Computed longitudinal speed of sound, shear modulus and transverse speed of sound for a set of crystals of space group Pmma

The following table contains calculated longitudinal speed of sound, shear modulus and transverse speed of sound for 10 crystals of space group Pmma. All calculations used SevenNet-0 and were run in SevenNet.

```
crystal    longitudinal speed of sound (km/s)  shear modulus (GPa)  transverse speed of sound (km/s)
TaNbB2O8                                8.217                  139                              4.65
VNiMo2Si2                               6.150                   56                              2.76
TiNbCo4                                 5.582                   54                              2.55
LaScAl4                                 5.263                   25                              2.49
TaNbCo4                                 5.024                   55                              2.23
Ni2PtRu3                                4.903                   54                              2.06
AlCuPd2                                 4.652                   28                              1.75
CoNiSn2                                 4.374                   32                              1.95
InCu3O2                                 3.830                   13                              1.44
Li2MgAg                                 3.711                   11                              1.81
```

TaNbB2O8 shows the highest longitudinal speed of sound of all entries, 8.217 km/s. At the other end of the range lies Li2MgAg, with 3.711 km/s. As a rule, though not in every case, the transverse speed of sound is higher for crystals whose longitudinal speed of sound is higher. A comparison of AlCuPd2 and CoNiSn2 runs against this tendency. AlCuPd2 has the higher longitudinal speed of sound of the two (4.652 km/s against 4.374 km/s), while its transverse speed of sound (1.75 km/s) is lower than that of CoNiSn2 (1.95 km/s). The mean longitudinal speed of sound is 6.274 km/s for the 3 crystals that contain niobium and 4.698 km/s for those that do not.